Calculations with PBEsol in VASP supplied the Debye temperature and bulk modulus for the 14 crystals that contain sulfur listed here.

```
crystal     structure  elastic Debye temperature (K)  bulk modulus (GPa)
YTi2S4I        P4/mmm                         329.86                63.4
NbS            I4_1md                         525.06               200.5
MgHg2Te2S        P3m1                         152.30                43.4
WS2             Fd-3m                         347.12                88.6
Y3PbS4          Pm-3m                         325.10                87.6
Na3Y2InS6        C2/m                         345.33                49.1
TaCu3SeS3         R3m                         266.44                43.8
B2CS            I-42d                        1323.21               221.9
YTlTeS           C2/m                         208.65                41.1
Be2GaCuS4       I-42m                         485.62                92.7
Al2Ag2SeS3         C2                         258.61                70.5
Ga2TeSeS           Cc                         216.25                25.8
Hg3Te2S         I-4m2                         139.24                46.5
CsTlP2S6         Imm2                         137.21                10.2
```

The spread in Debye temperature is bounded by CsTlP2S6, at 137.21 K, and B2CS, at 1323.21 K. There is a general tendency for the Debye temperature to be higher where the bulk modulus is higher. One departure from the rule concerns Hg3Te2S and Ga2TeSeS. Although Hg3Te2S has the higher bulk modulus (46.5 GPa, compared with 25.8 GPa), its Debye temperature of 139.24 K is lower than the 216.25 K of Ga2TeSeS. Calculations of this kind cannot show whether all of these crystals can actually be made, and some of them exist only on paper.